### Films with (010) faces compared by electron affinity and ionisation energy

The electron affinity and ionisation energy of 13 films with (010) faces were calculated with VASP at the r2SCAN level and are collected in the table.

```
crystal          crystal structure    film  electron affinity (eV)  ionisation energy (eV)
AlIn2Sb2As(010)               Imm2  13.2 Å                    3.98                    4.78
TiO2(010)                     Pbca   9.2 Å                    5.26                    8.25
AlGa3P2N2(010)                  Cm   3.5 Å                    3.16                    6.00
In4AsP3(010)                    Cm  10.5 Å                    3.93                    5.44
SnPb4Te2S3(010)               I4mm  12.5 Å                    3.30                    3.94
Al2GaAs2P(010)                Imm2  11.9 Å                    4.11                    5.54
Ti2N2O(010)                     Cc   7.7 Å                    4.50                    6.47
Cd3SeS2(010)                  Imm2  18.8 Å                    4.49                    6.03
Al2GaSb3(010)                 Imm2  13.1 Å                    4.11                    4.92
Ge2SiN4(010)                P2_1/m   7.6 Å                    4.77                    6.09
GaAlAs2(010)                    Cm   8.0 Å                    3.71                    5.63
BaNiF4(010)                 Cmc2_1   7.2 Å                    4.11                    6.65
CsO(010)                      Immm   9.5 Å                    0.79                    2.41
```

Of these crystals, TiO2(010) has the highest ionisation energy, at 8.25 eV, whilst CsO(010) has the lowest ionisation energy, at 2.41 eV. In most cases a crystal with a higher ionisation energy also has a larger electron affinity. Not every pair fits. AlGa3P2N2(010) has an ionisation energy of 6.00 eV and AlIn2Sb2As(010) one of 4.78 eV, yet the electron affinity of AlGa3P2N2(010) (3.16 eV) is smaller than that of AlIn2Sb2As(010) (3.98 eV). GaAlAs2(010) and Al2GaSb3(010) go against the tendency too. Although the ionisation energy of GaAlAs2(010) (5.63 eV) is higher than that of Al2GaSb3(010) (4.92 eV), the electron affinity of GaAlAs2(010) (3.71 eV) is smaller than that of Al2GaSb3(010) (4.11 eV).